### Mean nearest-neighbour distance, density of states near the Fermi level, formation energy and density in crystals of space group P4/mbm

The table below lists 15 crystals of space group P4/mbm. For each crystal it gives the mean nearest-neighbour distance, density of states near the Fermi level, formation energy and density. All values were calculated with PBE in VASP.

| crystal | mean nearest-neighbour distance (Å) | DOS within 0.2 eV of the Fermi level (states/eV per atom) | formation energy (eV/atom) | density (g/cm³) |
|---|---|---|---|---|
| Gd2AgGe2 | 2.78 | 0.505 | −0.71 | 8.370 |
| TaNb2B2 | 2.24 | 0.275 | −0.67 | 10.120 |
| Ta3B2 | 2.25 | 0.280 | −0.67 | 14.736 |
| Hf2AlNi2 | 2.59 | 0.665 | −0.58 | 10.350 |
| Hf2Ni2Sn | 2.64 | 0.438 | −0.57 | 11.594 |
| Zr3Ga2 | 2.72 | 1.127 | −0.55 | 6.831 |
| Zr2InAu2 | 2.83 | 0.630 | −0.50 | 10.958 |
| Sc2Al2Sn | 2.74 | 0.461 | −0.42 | 4.173 |
| Mo3B2 | 2.20 | 0.543 | −0.38 | 8.949 |
| Zr2InCo2 | 2.67 | 0.918 | −0.36 | 8.064 |
| Sc2Ag2Sn | 2.85 | 0.534 | −0.36 | 6.699 |
| La2InCu2 | 2.88 | 0.776 | −0.35 | 7.013 |
| Mg2Ni2Sn | 2.59 | 0.605 | −0.20 | 5.583 |
| Li2Sc2Sn | 2.64 | 1.242 | −0.19 | 3.658 |
| Zn3Ge2 | 2.66 | 0.364 | 0.23 | 6.169 |

Let us start with the density. Ta3B2 has the highest density in the table, at 14.736 g/cm³. Li2Sc2Sn has the lowest, at 3.658 g/cm³. There is a tendency in the table. Crystals with a higher formation energy generally show a lower density. It holds for most crystals, but not necessarily for all. Not every crystal follows this trend. Compare Hf2Ni2Sn with Gd2AgGe2. Hf2Ni2Sn has the higher formation energy of the two, −0.57 eV/atom against −0.71 eV/atom. Yet its density is higher, 11.594 g/cm³ against 8.370 g/cm³. Likewise, La2InCu2 and Sc2Al2Sn do not fit the tendency. The formation energy of La2InCu2, −0.35 eV/atom, is higher than the −0.42 eV/atom of Sc2Al2Sn. Even so, La2InCu2 has the higher density. Its value is 7.013 g/cm³, while Sc2Al2Sn has 4.173 g/cm³. Some crystals contain scandium. There are 3 of them. On average, their density is 4.843 g/cm³. For the others, the average is 9.061 g/cm³.